## Point defects in crystals that contain carbon: calculated defect formation energy, density of states near the Fermi level, maximum shift of a host atom and outward shift of the neighbours

For 6 point defects in crystals that contain carbon I calculated the defect formation energy, density of states near the Fermi level, maximum shift of a host atom and outward shift of the neighbours with PBEsol in the unnamed plane-wave code. The results are in the table that follows.

```
crystal,crystal structure,defect,defect formation energy (eV),DOS within 0.4 eV of the Fermi level (states/eV per atom),max. shift of a host atom (Å),mean outward shift of neighbours (Å)
Si3Ge3SnC,Pmm2,"Ge vacancy (next to 2 Si and 2 Sn), cell of 31 atoms",0.364,0.218,1.6,-0.4
VSiC2,P3m1,"C vacancy (site 4 of 6), cell of 47 atoms",2.104,0.436,0.4,-0.2
Ta2CN,Cmc2_1,"C-on-N antisite, cell of 32 atoms",2.277,0.536,0.0,0.0
Ta2Nb4C3,Cm,"Nb vacancy (site 3 of 4), cell of 26 atoms",5.137,0.498,0.1,0.1
Hf2Ti2C3N,R-3m,"N vacancy, cell of 31 atoms",2.769,0.246,0.1,0.1
Si2Ge3C,P3m1,"Ge-on-C antisite, cell of 54 atoms",-2.318,0.135,0.3,0.3
```

Of all entries, the C-on-N antisite in Ta2CN shows the highest density of states near the Fermi level (0.536 states/eV per atom), while the Ge-on-C antisite in Si2Ge3C shows the lowest density of states near the Fermi level (0.135 states/eV per atom). Crystals with a higher density of states near the Fermi level tend to have a higher defect formation energy as well, though not in every case.

An example against the trend: the C vacancy in VSiC2 has a higher density of states near the Fermi level than the N vacancy in Hf2Ti2C3N, 0.436 states/eV per atom compared with 0.246 states/eV per atom, and still a lower defect formation energy, 2.104 eV compared with 2.769 eV. I split the table into the 3 crystals that contain silicon and the remainder. The mean density of states near the Fermi level is 0.263 states/eV per atom in the first group and 0.427 states/eV per atom in the second. The defect energies apply to neutral defects and to atoms exchanged with the pure elements.